For 17 crystals that contain barium, the volume per atom and density given below were calculated with PBEsol using GPAW. Unlike the other columns, the mean atomic mass comes directly from the formula, not from the calculations.

| crystal | mean atomic mass (u) | volume per atom (Å³) | density (g/cm³) |
|---|---|---|---|
| BaGa3Au2 (P-3m1) | 123 | 22.0 | 9.32 |
| BaFe2BiP (I4mm) | 98 | 20.7 | 7.84 |
| BaCaHfSnO6 (I-4) | 57 | 13.5 | 7.04 |
| BaSrZrHfO6 (P4/mmm) | 59 | 14.3 | 6.88 |
| Ba2NiPtSe6 (P-3m1) | 100 | 24.4 | 6.82 |
| Ba3Zr2SnO9 (P-3m1) | 57 | 14.4 | 6.60 |
| Ba2NbFeO6 (Fm-3m) | 52 | 13.2 | 6.53 |
| Ba3CaRu2O9 (P-3m1) | 53 | 13.5 | 6.53 |
| BaSrTiSnO6 (P4/mmm) | 49 | 13.0 | 6.24 |
| BaGe5 (Imma) | 83 | 22.7 | 6.09 |
| BaSrLi2Bi2 (P-3m1) | 109 | 30.4 | 5.99 |
| BaSrMn2O6 (P6_3/mmc) | 43 | 12.1 | 5.90 |
| BaIn (CsCl type) | 126 | 36.5 | 5.73 |
| BaMgSe2 (R-3m) | 80 | 27.2 | 4.88 |
| BaTiS3 (P6_3/mmc) | 56 | 22.0 | 4.25 |
| BaCdCl2F2 (R-3m) | 60 | 23.8 | 4.16 |
| RbBaInP2 (P-4m2) | 80 | 38.8 | 3.42 |

The volume per atom ranges from 12.1 Å³ for BaSrMn2O6 to 38.8 Å³ for RbBaInP2. Comparing any two crystals, the one with the larger volume per atom usually has the higher mean atomic mass too.

The tendency does not hold for RbBaInP2 and BaGa3Au2. Although RbBaInP2 has the larger volume per atom, 38.8 Å³ compared with 22.0 Å³, its mean atomic mass of 80 u is lower than the 123 u of BaGa3Au2. A second case of this kind involves BaCdCl2F2 and BaFe2BiP. Here BaCdCl2F2 has the larger volume per atom (23.8 Å³ versus 20.7 Å³), and still the mean atomic mass of BaCdCl2F2, 60 u, is lower than that of BaFe2BiP, 98 u.